## Electron affinity, minimum direct gap and ionisation energy of sheets that contain sulfur

For 6 sheets that contain sulfur the electron affinity, minimum direct gap and ionisation energy were computed with rev-vdW-DF2, using VASP 6.6.1, and the results are listed below. For the structures themselves, a relaxation with r2SCAN+D3(BJ) was done first, and these calculations start from it.

| crystal | form | electron affinity (eV) | minimum direct gap (eV) | ionisation energy (eV) |
|---|---|---|---|---|
| HfSn3S8 | 2 layers | 6.0 | 1.240 | 6.75 |
| ZrHfTiS6 | 2 layers | 5.7 | 1.062 | 6.38 |
| In2SeS | 2 layers | 4.8 | 1.178 | 5.91 |
| HfPtS4 | single layer | 5.4 | 1.103 | 6.26 |
| ZrHfS4 | 3 layers | 5.5 | 1.100 | 6.56 |
| GeSn3S8 | 2 layers | 5.6 | 1.184 | 6.76 |

On the whole, the electron affinity rises along with the ionisation energy: where the ionisation energy is higher, the electron affinity is usually larger too. An example that does not fit is ZrHfS4 against ZrHfTiS6: 6.56 eV against 6.38 eV in ionisation energy, but 5.5 eV against 5.7 eV in electron affinity, so the electron affinity of ZrHfS4 is smaller. GeSn3S8 has the highest ionisation energy, at 6.76 eV, while In2SeS has the lowest, at 5.91 eV.